**Computed values for crystals that contain scandium: Fermi velocities**

For 13 crystals that contain scandium, the Fermi velocities were calculated with PBEsol, using FLEUR MaX-R8.1, and are collected in the table below. The crystal structures were relaxed beforehand with r2SCAN. Unlike the other columns, the mean atomic mass comes from the formula alone and was not calculated.

| crystal | structure | mean Fermi velocity (×10⁵ m/s) | mean atomic mass (u) |
|---|---|---|---|
| ScSb | rock salt | 6.530 | 83.36 |
| ScTiN2 | P4/mmm | 6.456 | 30.21 |
| ScSe | rock salt | 6.353 | 61.96 |
| ScBi | rock salt | 6.117 | 126.97 |
| ScB2 | P6/mmm | 6.010 | 22.19 |
| Sc2GeTe | R-3m | 5.571 | 72.54 |
| Sc2PSe | R-3m | 5.475 | 49.96 |
| ScRu | CsCl type | 4.963 | 73.01 |
| Sc2GeS | R-3m | 4.511 | 48.65 |
| ScAg | CsCl type | 4.348 | 76.41 |
| Sc2SeS | R-3m | 4.035 | 50.24 |
| Sc2ZnGa | P4/mmm | 3.429 | 56.25 |
| Sc2TeSe | R-3m | 3.221 | 74.12 |

The highest Fermi velocity belongs to ScSb, at 6.530 ×10⁵ m/s. The lowest Fermi velocity belongs to Sc2TeSe, at 3.221 ×10⁵ m/s. No clear connection between the mean atomic mass and the Fermi velocity can be read from this table. ScRu and Sc2TeSe almost share a mean atomic mass (73.01 u, 74.12 u), while their Fermi velocity values, 4.963 ×10⁵ m/s and 3.221 ×10⁵ m/s, lie clearly apart.